Below are the volume per atom and density of 8 crystals of space group P4/mmm that contain sulfur. The calculations used PBE as implemented in Quantum ESPRESSO 7.5. No calculation is needed for the mean atomic mass, since the formula determines it.

| crystal | volume per atom (Å³) | mean atomic mass (u) | density (g/cm³) |
|---|---|---|---|
| Pb2TeS | 31.56 | 144 | 7.550 |
| SnPbSO2 | 17.56 | 78 | 7.373 |
| SnPb3Te2S2 | 31.01 | 132 | 7.092 |
| Cd6TeSe2S3 | 23.24 | 88 | 6.290 |
| BaSnSO2 | 18.56 | 64 | 5.729 |
| LiBiS2 | 21.86 | 70 | 5.317 |
| MnCrS2 | 16.31 | 43 | 4.353 |
| SrCaCu2S4 | 21.12 | 48 | 3.764 |

The density ranges from 3.764 g/cm³ for SrCaCu2S4 to 7.550 g/cm³ for Pb2TeS. There is a tendency for the mean atomic mass to be higher when the density is higher.

SnPbSO2 and SnPb3Te2S2 run counter to this tendency. The density of SnPbSO2 (7.373 g/cm³) exceeds that of SnPb3Te2S2 (7.092 g/cm³), whereas the mean atomic mass of SnPbSO2 (78 u) is lower than that of SnPb3Te2S2 (132 u). The lower density of SnPb3Te2S2 compared with SnPbSO2 comes from its larger volume per atom, 31.01 Å³ against 17.56 Å³. This outweighs the heavier atoms of SnPb3Te2S2. The mean density is 7.338 g/cm³ among the 3 crystals that contain lead and 5.091 g/cm³ among the rest. Whether all of these crystals can be made is not shown by such calculations. Some exist only on paper.